The density, band gap and lattice parameter a shown here for 6 crystals of space group R-3 that contain sulfur were obtained by calculation, with PBE as the method and the unnamed code as the program. Unlike the other columns, the mean atomic mass needs no calculation beyond the chemical formula. Band gaps calculated with PBE are usually smaller than measured ones. With PBE, the volumes usually come out slightly too large, and the densities correspondingly slightly too low.

| crystal | density (g/cm³) | mean atomic mass (u) | band gap (eV) | a (Å) |
|---|---|---|---|---|
| Al2S3 | 2.765 | 30.0 | 2.24 | 6.037 |
| In2S3 | 4.529 | 65.2 | 0.33 | 6.625 |
| Ga2S3 | 4.033 | 47.1 | 0.25 | 6.176 |
| VMnB2S6 | 3.134 | 32.0 | 0.00 | 5.787 |
| Cr2S3 | 3.946 | 40.0 | 0.35 | 5.919 |
| GaInS3 | 4.489 | 56.1 | 0.25 | 6.423 |

The largest lattice parameter a in the table belongs to In2S3, at 6.625 Å, and the smallest to VMnB2S6, at 5.787 Å. If we compare the lattice parameter a with the mean atomic mass, we find that the two rise together for the most part. The tendency does not always hold. For Al2S3 the lattice parameter a is 6.037 Å, for VMnB2S6 it is 5.787 Å. The mean atomic mass of Al2S3 is 30.0 u, which is lower than the 32.0 u of VMnB2S6. Consider the series Al2S3 6.037 Å, Ga2S3 6.176 Å, In2S3 6.625 Å. Only one element changes, moving down its group, and each step brings a larger value of the lattice parameter a.